Calculations with PBEsol+D3(BJ), performed in SIESTA 5.4.2, provide the ionisation energy and minimum direct gap of the 6 films that contain silicon tabulated below. The underlying structures are those obtained from an earlier relaxation with PBEsol.

```
crystal	crystal structure	film	ionisation energy (eV)	minimum direct gap (eV)
Sr2Si(110)	Pnma	8.6 Å	1.408	0.26
ZnSiCS(11-20)	R3m	6.6 Å	4.883	1.34
Si3N4(0001)	P6_3/m	5.8 Å	6.111	2.28
SiGeO4(010)	Cmmm	6.1 Å	7.980	2.45
Si2N2O(010)	Cmc2_1	5.5 Å	6.383	2.80
SiO2(110)	C222_1	4.4 Å	8.414	5.66
```

Of all crystals listed, SiO2(110) shows the highest ionisation energy (8.414 eV). At the other end of the range stands Sr2Si(110), with 1.408 eV. The data suggest that minimum direct gap and ionisation energy are linked, in the sense that a higher ionisation energy is mostly found together with a larger minimum direct gap.

The trend does not hold for all pairs. The minimum direct gap of Si2N2O(010) is larger than that of SiGeO4(010) (2.80 eV against 2.45 eV), but its ionisation energy is lower (6.383 eV against 7.980 eV). A comparison of group means shows that the 3 crystals that contain oxygen average 7.592 eV in ionisation energy, and the others 4.134 eV.